Values of maximum gap near the Fermi level and distance to the site's neighbours for 14 tellurium-doped crystals are given below. They were calculated with the unnamed plane-wave code at the PBE level.

| crystal | crystal structure | defect | max. gap near the Fermi level (eV) | mean distance to neighbours (Å) |
|---|---|---|---|---|
| OsAsP | Pmn2_1 | Te-doped, cell of 24 atoms | 0.3 | 2.6025 |
| Ga2In2AsP3 | Cmm2 | Te-doped, cell of 32 atoms | 0.3 | 2.7986 |
| AlGaCu2Se4 | I-4 | Te-doped, cell of 32 atoms | 0.4 | 2.5856 |
| Al6Sb3AsP2 | Cm | Te-doped, cell of 48 atoms | 0.4 | 2.7945 |
| Cs2PtCl6 | Fm-3m | Te-doped, cell of 36 atoms | 0.5 | 2.6350 |
| Al5BiSb4 | I-4m2 | Te-doped, cell of 50 atoms | 0.9 | 2.7913 |
| AgI | I-4m2 | Te-doped, +3% biaxial strain in the (001) plane, cell of 32 atoms | 1.1 | 2.7142 |
| Al5As3P2 | R3m | Te-doped, cell of 30 atoms | 1.3 | 2.6991 |
| Al2AsP | P-4m2 | Te-doped, cell of 32 atoms | 1.4 | 2.7140 |
| MgZn2Cd2S5 | R3m | Te-doped, cell of 40 atoms | 1.4 | 2.6581 |
| Sc2Br3F3 | – | Te-doped, sheet, cell of 32 atoms | 1.5 | 3.0344 |
| SiP | – | Te-doped, sheet, cell of 36 atoms | 1.5 | 2.6024 |
| ScCl3 | – | Te-doped, sheet, cell of 32 atoms | 1.6 | 2.9263 |
| AlGa2P3 | Imm2 | Te-doped, cell of 30 atoms | 1.6 | 2.6963 |

For these crystals, the maximum gap near the Fermi level and the distance to the site's neighbours appear unrelated.